# A comparison of nitrogen vacancies by defect formation energy and maximum gap near the Fermi level

In the table I have put together the defect formation energy and maximum gap near the Fermi level of 16 nitrogen vacancies. I calculated every value myself in ABINIT 10.8.3 at the PBE level.

```
crystal	crystal structure	defect	defect formation energy (eV)	max. gap near the Fermi level (eV)
ZnIn6GeN8	P3m1	N vacancy (site 3 of 4), cell of 31 atoms	0.681	0.47
GaInN2	R3m	N vacancy (next to 3 Ga and 1 In), cell of 27 atoms	2.142	1.36
ScN	rock salt	N vacancy, cell of 31 atoms	-0.528	0.28
AlGa3In2N6	P3m1	N vacancy (site 1 of 6), cell of 35 atoms	1.103	0.80
Sc3Al4GaN8	R-3m	N vacancy (next to 3 Al, 1 Ga and 2 Sc), cell of 31 atoms	3.426	0.99
AlIn2N3	Cmc2_1	N vacancy (next to 2 Al), cell of 23 atoms	2.777	1.19
Al5GaN6	Cm	N vacancy (site 4 of 6), cell of 23 atoms	4.268	1.94
Sc2InN3	P-3m1	N vacancy (site 2 of 4), cell of 35 atoms	1.182	0.28
SiGe5N8	Pm	N vacancy (site 1 of 8), cell of 27 atoms	2.415	0.78
Al3In2N5	R-3m	N vacancy (site 1 of 3), cell of 39 atoms	2.644	1.42
Al2Ga3InN6	Cm	N vacancy (next to 1 Al and 3 Ga), cell of 23 atoms	3.755	1.68
Si3N4	Fd-3m	N vacancy, cell of 27 atoms	3.204	1.26
AlGaInN3	Cm	N vacancy (next to 1 Al, 2 Ga and 1 In), cell of 35 atoms	2.778	1.59
Sc2AlN3	Immm	N vacancy (site 2 of 2), cell of 29 atoms	3.401	0.56
Al6GaBN8	P-42m	N vacancy (next to 3 Al and 1 Ga), cell of 31 atoms	4.642	1.74
Hf3N4	I-43d	N vacancy, cell of 27 atoms	3.173	0.72
```

There is a rough trend in the table. The crystals with a higher defect formation energy usually also have a larger maximum gap near the Fermi level. I noticed at least one case that does not fit. With 3.401 eV, the defect formation energy of the N vacancy in Sc2AlN3 is higher than the 2.142 eV of the N vacancy in GaInN2, but the maximum gap near the Fermi level of the N vacancy in Sc2AlN3 is smaller, at 0.56 eV against 1.36 eV. I split the table into the 4 crystals that contain scandium and the rest. The first group has a mean maximum gap near the Fermi level of 0.53 eV, the second one of 1.25 eV. The defect energies are for neutral defects, with atoms taken from or added to the pure elements.